## The effective electron mass and band gap of crystals that contain magnesium

Calculated values of the effective electron mass and band gap are given below for 6 crystals that contain magnesium. They were obtained with TPSS, using VASP. All calculations were performed on structures that had been relaxed with r2SCAN beforehand. No calculation enters the mean atomic mass, which is fixed by the formula of each crystal.

```
crystal,structure,electron mass (mₑ),band gap (eV),mean atomic mass (u)
LaMgAlO4,I4mm,0.3,2.60,36.3
LaYMgO4,I4mm,0.5,2.82,45.2
MgSiAs2O8,Amm2,0.4,2.45,27.5
MgSiSb2O8,Amm2,0.3,1.23,35.3
MgSiP2O8,Amm2,0.5,3.81,20.2
LaMgInO4,I4mm,0.3,1.67,48.9
```

At one end of the range lies MgSiP2O8, with a band gap of 3.81 eV, and at the other end lies MgSiSb2O8, with a band gap of 1.23 eV. As a rule, though not without exceptions, the crystals with the larger band gaps are also those with the larger effective electron masses.

Comparison of LaMgAlO4 with MgSiAs2O8 shows a departure from this pattern. The band gap of LaMgAlO4 is larger (2.60 eV compared with 2.45 eV), whereas its effective electron mass is smaller (0.3 mₑ compared with 0.4 mₑ). In the series MgSiP2O8 3.81 eV, MgSiAs2O8 2.45 eV, MgSiSb2O8 1.23 eV, in which a single element is replaced by the next one down its group, the band gap falls at each step.